# A table of basal-plane lattice thermal conductivity at 300 K and lattice parameter a for crystals of space group P3m1 that contain selenium

The 19 crystals of space group P3m1 that contain selenium in the table were treated with r2SCAN in the unnamed plane-wave code, and their basal-plane lattice thermal conductivity at 300 K and lattice parameter a are given as calculated.

```
crystal      basal-plane lattice thermal conductivity at 300 K (W/(m K))   a (Å)
Zn3HgSe2S2                                                           3.2  3.9695
Zn6Te3Se2S                                                           8.3  4.1338
Zn2Cd2Te3Se                                                          2.4  4.3847
InCuSe2                                                              4.8  4.0966
Zn2CdSe3                                                             6.5  4.0968
Cd2HgSe3                                                             1.8  4.3519
BeCd2Se3                                                             2.1  4.0888
MgZn3Se2S2                                                          14.5  3.9477
Cd5HgTe4Se2                                                          1.9  4.5414
Mg2ZnCdSe4                                                           7.6  4.1887
MgZn3SeS3                                                           15.0  3.9050
ZnCdSe2                                                              5.0  4.1528
MgCd3Te2Se2                                                          5.1  4.4722
MgCd5Te4Se2                                                          4.3  4.5276
Mg3Zn3Se2S4                                                         14.5  3.9791
Cd2Hg2Te3Se                                                          0.9  4.5724
Cd3HgSe4                                                             2.1  4.3491
Zn3CdSeS3                                                           11.2  3.9338
Cd6Te3Se2S                                                           3.6  4.4594
```

Ordered by lattice parameter a, the crystals fall roughly into the reverse order of basal-plane lattice thermal conductivity at 300 K. The trend does not hold for MgCd3Te2Se2 relative to BeCd2Se3. The lattice parameter a is larger for MgCd3Te2Se2 (4.4722 Å) than for BeCd2Se3 (4.0888 Å), while the basal-plane lattice thermal conductivity at 300 K is higher for MgCd3Te2Se2 (5.1 W/(m K)) than for BeCd2Se3 (2.1 W/(m K)). Comparing Mg2ZnCdSe4 with Zn3HgSe2S2 gives a further deviation, since Mg2ZnCdSe4 combines the larger lattice parameter a (4.1887 Å, against 3.9695 Å for Zn3HgSe2S2) with the higher basal-plane lattice thermal conductivity at 300 K (7.6 W/(m K), against 3.2 W/(m K)). The lattice parameter a is 3.9695 Å for Zn3HgSe2S2 and 3.9791 Å for Mg3Zn3Se2S4, nearly equal, whereas the basal-plane lattice thermal conductivity at 300 K is clearly different at 3.2 W/(m K) and 14.5 W/(m K) respectively.